This table holds the formation energy and lattice parameter a of 15 crystals of space group R3m that contain nitrogen. The numbers come from PW91 calculations run in SIESTA.

\begin{tabular}{lrr}
\hline
crystal & formation energy (eV/atom) & a (Å) \\
\hline
TiWCN & -0.84 & 3.06 \\
TiNbCN & -1.26 & 3.09 \\
Ti4AlCN4 & -1.64 & 3.01 \\
Ga3In2N5 & -0.33 & 3.37 \\
GaInAsN & 0.10 & 3.76 \\
ZnGeN2 & -0.21 & 3.24 \\
Ti4MoCN4 & -1.60 & 3.02 \\
LaCuNCl & -1.19 & 4.03 \\
Al4Ga3As2N5 & -0.90 & 3.15 \\
TiTaCN & -1.28 & 3.10 \\
Ti4VCN4 & -1.73 & 3.00 \\
Al2PN & -0.78 & 3.50 \\
Ga8SbP5N2 & -0.22 & 3.82 \\
TiVCN & -1.23 & 2.98 \\
In5Sb4N & 0.08 & 4.51 \\
\hline
\end{tabular}

Crystals with a higher formation energy tend to have a larger lattice parameter a as well. The trend is not strict. For ZnGeN2 the formation energy is -0.21 eV/atom, for LaCuNCl it is -1.19 eV/atom. So ZnGeN2 has the higher formation energy. But the lattice parameter a of ZnGeN2 (3.24 Å) is smaller than that of LaCuNCl (4.03 Å). Down one group, with all else fixed: TiVCN -1.23 eV/atom, TiNbCN -1.26 eV/atom, TiTaCN -1.28 eV/atom. The formation energy decreases at each step. GaInAsN has the highest formation energy in the table, with 0.10 eV/atom. Ti4VCN4 has the lowest formation energy, with -1.73 eV/atom. Group the crystals by whether they contain indium. The 3 that do have a mean formation energy of -0.05 eV/atom. Those that do not have a mean of -1.07 eV/atom.